Calculations with SevenNet-l3i5 in SevenNet gave the density and mean nearest-neighbour distance of the 9 crystals of space group P4/mmm in this table. The mean atomic mass is not a calculated result. It follows from the formula.

| crystal | density (g/cm³) | mean atomic mass (u) | mean nearest-neighbour distance (Å) |
|---|---|---|---|
| NiPd | 10.3 | 82.56 | 2.65 |
| TiTaPb2O6 | 9.3 | 73.92 | 2.15 |
| Hf3Ti5N8 | 8.8 | 55.43 | 2.16 |
| Fe5Co4Ni | 8.4 | 57.36 | 2.42 |
| LiBi | 7.4 | 107.96 | 3.20 |
| TiMnCd2O6 | 6.2 | 42.36 | 2.07 |
| LaTiTeO2 | 6.1 | 69.28 | 2.39 |
| NaSnS2 | 3.9 | 51.45 | 2.70 |
| Mg2SO | 2.9 | 24.17 | 2.38 |

At 10.3 g/cm³, the density of NiPd is the highest. At 2.9 g/cm³, that of Mg2SO is the lowest. Crystals with a higher mean atomic mass mostly have a higher density. An exception: LiBi has a higher mean atomic mass than TiTaPb2O6 (107.96 u against 73.92 u), and still its density of 7.4 g/cm³ is lower than that of TiTaPb2O6, 9.3 g/cm³. LiBi has the heavier atoms yet is the less dense of the two. The reason is that they take up more room: the volume per atom is 24.2 Å³ for LiBi against 13.2 Å³ for TiTaPb2O6. Likewise, LaTiTeO2 has a higher mean atomic mass than Hf3Ti5N8, 69.28 u compared with 55.43 u, and still its density is lower, 6.1 g/cm³ compared with 8.8 g/cm³. Compare the volumes per atom: 18.9 Å³ for LaTiTeO2, 10.5 Å³ for Hf3Ti5N8. The extra room taken by each atom explains why LaTiTeO2 is less dense despite its heavier atoms.